**Calculated substitution energy, change in volume per atom, density of states near the Fermi level and distance to the site's neighbours for gallium-doped crystals**

Here we compare substitution energy, change in volume per atom, density of states near the Fermi level and distance to the site's neighbours for 8 gallium-doped crystals. The values come from calculations with r2SCAN, run in VASP 6.6.1.

```
crystal	crystal structure	defect	substitution energy (eV)	change in volume (%)	DOS within 0.4 eV of the Fermi level (states/eV per atom)	mean distance to neighbours (Å)
HgPt3	Cu3Au type	Ga-doped, cell of 32 atoms	-1.8	-1.049	0.838	2.78
RuO2	P4_2/mnm	Ga-doped, cell of 24 atoms	-1.4	-0.334	0.582	1.98
SrPd2Ge2	I4/mmm	Ga-doped, cell of 25 atoms	-0.1	0.152	0.512	2.58
Al2In	CdI2 type	Ga-doped, cell of 27 atoms	0.0	0.435	0.394	3.01
AuSb2	Pa-3	Ga-doped, cell of 24 atoms	0.4	0.409	0.359	2.83
WSiC2	P6_3mc	Ga-doped, cell of 32 atoms	0.9	1.367	0.347	2.06
AlAg	Pm	Ga-doped, cell of 32 atoms	0.2	0.140	0.287	2.85
Ge	diamond	Ga-doped, cell of 32 atoms	0.1	0.036	0.135	2.43
```

The highest density of states near the Fermi level belongs to Ga-doped HgPt3 (0.838 states/eV per atom). The lowest density of states near the Fermi level belongs to Ga-doped Ge (0.135 states/eV per atom). Substitution energy and density of states near the Fermi level tend to move in opposite directions. Where the substitution energy is higher, the density of states near the Fermi level is mostly lower. Take Ga-doped AuSb2 and Ga-doped Ge. Ga-doped AuSb2 has the higher substitution energy, 0.4 eV against 0.1 eV. But its density of states near the Fermi level is higher, 0.359 states/eV per atom against 0.135 states/eV per atom.